**Density of states near the Fermi level, net spin moment per atom and degree of spin polarisation near the Fermi level of crystals of three elements**

This table covers 7 crystals of three elements. Their density of states near the Fermi level, net spin moment per atom and degree of spin polarisation near the Fermi level were calculated in VASP 6.6.1 at the SCAN level.

| crystal | DOS within 0.2 eV of the Fermi level (states/eV per atom) | net moment per atom (μB) | degree of spin polarisation (%) |
|---|---|---|---|
| KFe2As2 (I4/mmm) | 0.427 | 0.62 | 41.87 |
| CoNiCu (I4mm) | 0.688 | 0.81 | 60.78 |
| CdNi2Ru (Heusler) | 0.974 | 0.72 | 58.66 |
| VFe2Si (Heusler) | 0.748 | 0.23 | 88.46 |
| LaFeO3 (cubic perovskite) | 0.295 | 0.85 | 34.05 |
| CaFeO2 (P4/mmm) | 0.279 | 0.90 | 64.33 |
| BaCrO3 (cubic perovskite) | 0.706 | 0.40 | 100.00 |

The highest density of states near the Fermi level in the table belongs to CdNi2Ru (0.974 states/eV per atom), the lowest to CaFeO2 (0.279 states/eV per atom). On the whole, entries whose net spin moment per atom is larger show a lower density of states near the Fermi level. Despite a net spin moment per atom of 0.72 μB, larger than the 0.40 μB of BaCrO3, CdNi2Ru has a density of states near the Fermi level of 0.974 states/eV per atom, which is higher than the 0.706 states/eV per atom of BaCrO3. Averaged over the 4 entries that contain iron, the density of states near the Fermi level is 0.437 states/eV per atom. For the rest it is 0.789 states/eV per atom.